## Mean nearest-neighbour distance, band gap and density of crystals of space group C2 that contain selenium

The table covers 13 crystals of space group C2 that contain selenium. Their mean nearest-neighbour distance, band gap and density were not measured but calculated, using r2SCAN as implemented in VASP. The mean atomic mass in the table was not a result of the calculations but followed from the formula.

| crystal | mean nearest-neighbour distance (Å) | band gap (eV) | density (g/cm³) | mean atomic mass (u) |
|---|---|---|---|---|
| ZnIn4CdSe8 | 2.5632 | 1.43 | 5.298 | 90.63 |
| CdAg2SnTe2Se2 | 2.6672 | 0.31 | 5.772 | 107.50 |
| In2CuAuTe2Se2 | 2.5542 | 0.00 | 6.496 | 112.91 |
| CdAg2SiSe2S2 | 2.3276 | 1.09 | 5.037 | 72.29 |
| Zn2Cu4GeSnSe8 | 2.4219 | 0.15 | 5.582 | 75.50 |
| Al2Ag2TeSe3 | 2.4919 | 1.68 | 5.060 | 79.28 |
| AlGa3Ag4Se8 | 2.4710 | 1.01 | 5.442 | 81.21 |
| Ge2Se3S | 2.3138 | 2.08 | 4.224 | 69.04 |
| Zn6Te5Se | 2.5703 | 1.69 | 5.580 | 92.44 |
| AlGaCu2Se2S2 | 2.3154 | 1.35 | 4.621 | 55.73 |
| Sn4Se7S | 2.5155 | 1.75 | 4.578 | 88.31 |
| CdHg5Te2Se2S2 | 2.6589 | 0.00 | 7.298 | 132.72 |
| Cd2HgTeSeS | 2.6456 | 0.41 | 6.158 | 110.67 |

In most pairs of crystals, the one with the higher density had the smaller band gap. Zn6Te5Se and CdAg2SiSe2S2 did not fit this. The density of Zn6Te5Se was higher (5.580 g/cm³ against 5.037 g/cm³), but its band gap, 1.69 eV, was larger than the 1.09 eV of CdAg2SiSe2S2. Zn2Cu4GeSnSe8 and Zn6Te5Se had nearly the same density (5.582 g/cm³ and 5.580 g/cm³) but clearly different band gaps (0.15 eV and 1.69 eV).